Covered here: 9 copper-doped crystals, each with its distance to the site's neighbours and change in volume per atom as calculated by PET-OMAD-S in UPET 0.3.1.

```
crystal,crystal structure,defect,mean distance to neighbours (Å),change in volume (%)
In2Ag9Sn,P2/m,"Cu-doped, cell of 24 atoms",2.892,-1.288
SrZnPdSi2,I-4m2,"Cu-doped, cell of 25 atoms",2.416,-0.675
AlRh,CsCl type,"Cu-doped, cell of 32 atoms",2.570,-0.060
Nb3Au,Pm-3n,"Cu-doped, cell of 32 atoms",2.842,-0.788
Co2Ni2Si7Ge,Fmm2,"Cu-doped, cell of 24 atoms",2.431,0.066
LiBr,wurtzite,"Cu-doped, cell of 36 atoms",2.437,-0.740
ZrAu2,I4/mmm,"Cu-doped, cell of 27 atoms",2.848,-0.817
NiSi,Pmmn,"Cu-doped, cell of 32 atoms",2.500,0.600
CaPt2,cubic Laves,"Cu-doped, cell of 24 atoms",2.616,-0.711
```

Across the table, change in volume per atom mostly falls as distance to the site's neighbours increases, so a larger distance to the site's neighbours tends to mean a smaller change in volume per atom. Consider Cu-doped NiSi and Cu-doped SrZnPdSi2. Although the distance to the site's neighbours of Cu-doped NiSi is larger (2.500 Å against 2.416 Å), its change in volume per atom is larger: 0.600 % against −0.675 %. Similar distance to the site's neighbours need not mean similar change in volume per atom: Cu-doped Co2Ni2Si7Ge (2.431 Å, 0.066 %) and Cu-doped LiBr (2.437 Å, −0.740 %) show this. At 0.600 %, the change in volume per atom of Cu-doped NiSi is the largest listed. Cu-doped In2Ag9Sn sits at the other end with −1.288 %.